**Calculated electron affinity, minimum direct gap and ionisation energy of films that contain antimony**

The table below lists the electron affinity, minimum direct gap and ionisation energy of 12 films that contain antimony. I calculate all values with WC in SIESTA 5.4.2. These values use structures that I first relax with PBEsol.

```
crystal            crystal structure    film  electron affinity (eV)  minimum direct gap (eV)  ionisation energy (eV)
InBSbP(11-20)                   P3m1   3.9 Å                     4.1                    0.999                   5.059
In3SbAsP(010)                     Cm   8.7 Å                     3.7                    1.110                   4.816
Ga3Sb2As(100)                   Imm2   8.4 Å                     3.8                    0.917                   4.607
Al2SbP(11-20)                   P3m1   8.2 Å                     3.8                    1.230                   5.000
Y2CoAgSb2(11-20)                 R3m   9.1 Å                     3.2                    0.251                   3.354
Ga5SbAs4(11-20)                  R3m   4.1 Å                     3.6                    1.735                   5.094
GaIn4Sb5(100)                   Imm2   4.6 Å                     3.6                    1.272                   4.726
BiSbSe3(100)                    Pnma   5.8 Å                     4.4                    1.231                   5.372
GaIn2SbAs2(11-20)               P3m1   8.6 Å                     3.8                    0.956                   4.768
ZnSb(010)                       Pbca  11.5 Å                     4.0                    0.818                   4.413
ScPdSb(110)             half-Heusler   8.9 Å                     3.5                    0.151                   3.685
CdSbS2Br(010)                   C2/m   3.9 Å                     3.8                    2.512                   6.234
```

Of all the crystals here, CdSbS2Br(010) comes out with the largest minimum direct gap (2.512 eV), while ScPdSb(110) has the smallest (0.151 eV). As a rule, though not a strict one, a crystal with a larger minimum direct gap also has a higher ionisation energy. Against this tendency, GaIn4Sb5(100) has a larger minimum direct gap than InBSbP(11-20) (1.272 eV against 0.999 eV) and yet a lower ionisation energy (4.726 eV against 5.059 eV).